Using PET-OMAD-S calculations run in UPET 0.3.1, the mean nearest-neighbour distance and density were determined for 15 crystals that contain germanium. The results are shown below. Of the quantities in the table, the mean atomic mass is the one that follows from the formula rather than from a calculation. Whether all of these crystals can be made is not something calculations of this kind can show, and some exist only on paper.

\begin{tabular}{lrrr}
\hline
crystal & mean nearest-neighbour distance (Å) & mean atomic mass (u) & density (g/cm³) \\
\hline
Si7Ge3 (Cm) & 2.36 & 41 & 3.3 \\
Si4Ge2SnC3 (Imm2) & 2.04 & 41 & 4.6 \\
ZnGeAsP (R3m) & 2.34 & 61 & 4.8 \\
In2Ge2O7 (C2/m) & 1.82 & 44 & 5.6 \\
Ge2Sn2C (Cm) & 2.25 & 79 & 6.1 \\
SiGeSn2O8 (Pmmm) & 1.90 & 39 & 6.2 \\
SiGe5N8 (R-3m) & 1.90 & 36 & 6.2 \\
Hf3Ge3N8 (P-6) & 1.90 & 62 & 7.1 \\
Ag4SiGeSb4 (Amm2) & 2.64 & 102 & 7.3 \\
Cr3Ge (Pm-3n) & 2.33 & 57 & 8.2 \\
W2SiGeO8 (Pmmm) & 1.88 & 50 & 8.2 \\
TaVSiGe (Pmmm) & 2.52 & 83 & 9.4 \\
Ni4GeSn (P-6m2) & 2.41 & 71 & 9.5 \\
NbWSiGe (Pmm2) & 2.55 & 94 & 10.0 \\
WSiGe (I4mm) & 2.62 & 95 & 11.1 \\
\hline
\end{tabular}

Of the crystals listed, Ag4SiGeSb4 has the largest mean nearest-neighbour distance (2.64 Å), while the smallest mean nearest-neighbour distance belongs to In2Ge2O7 (1.82 Å). The mean nearest-neighbour distance and the mean atomic mass broadly rise together. Where the mean nearest-neighbour distance is larger, the mean atomic mass is usually higher too. The trend does not hold for every pair. For Si7Ge3 the mean nearest-neighbour distance is 2.36 Å, larger than the 1.90 Å of Hf3Ge3N8, but the mean atomic mass of Si7Ge3 is 41 u, which is lower than the 62 u found for Hf3Ge3N8.